## Ionisation energy, minimum direct gap, mean nearest-neighbour distance and surface energy across films with (100) faces

The table below lists the ionisation energy, minimum direct gap, mean nearest-neighbour distance and surface energy of 10 films with (100) faces. All values were calculated with PBE in Quantum ESPRESSO.

| crystal | crystal structure | film | ionisation energy (eV) | minimum direct gap (eV) | mean nearest-neighbour distance (Å) | surface energy (J/m²) |
|---|---|---|---|---|---|---|
| RbCuTe(100) | P4/nmm | 9.4 Å | 2.862 | 0.65 | 2.858 | 0.1 |
| BaGaCuP2(100) | I-4m2 | 7.9 Å | 3.635 | 0.29 | 2.519 | 0.5 |
| YSc2InN4(100) | I-4m2 | 7.0 Å | 3.728 | 0.77 | 2.236 | 0.9 |
| Pb3SeS2(100) | Imm2 | 8.6 Å | 4.778 | 1.27 | 2.816 | 0.2 |
| Ga5As2P3(100) | I-4m2 | 5.9 Å | 5.171 | 0.85 | 2.397 | 0.7 |
| Sr2TiSnO6(100) | I4/m | 5.7 Å | 5.398 | 2.95 | 2.022 | 0.8 |
| CdHgS2(100) | Pmn2_1 | 6.3 Å | 5.923 | 1.64 | 2.495 | 0.2 |
| HfSnO4(100) | P2_1/m | 11.3 Å | 6.915 | 2.02 | 2.000 | 1.1 |
| NbAlO4(100) | C2/m | 11.7 Å | 7.638 | 3.37 | 1.873 | 1.3 |
| GeO2(100) | Pbcn | 6.6 Å | 8.407 | 2.05 | 1.842 | 1.3 |

- The mean nearest-neighbour distance ranges from 1.842 Å for GeO2(100) to 2.858 Å for RbCuTe(100).
- Where the surface energy is higher, the mean nearest-neighbour distance is mostly smaller.
- BaGaCuP2(100) and CdHgS2(100) run against this tendency. BaGaCuP2(100) has the higher surface energy (0.5 J/m² against 0.2 J/m²), yet its mean nearest-neighbour distance is larger (2.519 Å against 2.495 Å).